**A table of density, product of resistivity and mean free path and Drude plasma energy for crystals that contain cobalt**

The table below lists the density, product of resistivity and mean free path and Drude plasma energy of 6 crystals that contain cobalt, all calculated with PBEsol in VASP 6.6.1.

| crystal | structure | density (g/cm³) | resistivity × mean free path (×10⁻¹⁶ Ω m²) | Drude plasma energy (eV) |
|---|---|---|---|---|
| TiCoCu2 | P4mm | 8.02 | 14.81 | 3.53 |
| CoRuSi2 | P4/mmm | 7.86 | 12.41 | 4.48 |
| CoOs | P-6m2 | 16.60 | 6.97 | 5.81 |
| CoNi2Pt | P2/m | 13.11 | 5.84 | 5.95 |
| Co2NiCu | P-6m2 | 9.37 | 7.02 | 6.13 |
| FeCo3 | Pmmm | 9.13 | 6.23 | 6.32 |

The density ranges from 7.86 g/cm³ for CoRuSi2 up to 16.60 g/cm³ for CoOs. Broadly speaking, where the density is higher, the product of resistivity and mean free path is smaller. Not every pair follows this. The product of resistivity and mean free path of TiCoCu2 (14.81 ×10⁻¹⁶ Ω m²) is larger than that of CoRuSi2 (12.41 ×10⁻¹⁶ Ω m²), even though TiCoCu2 has a higher density, 8.02 g/cm³ against 7.86 g/cm³.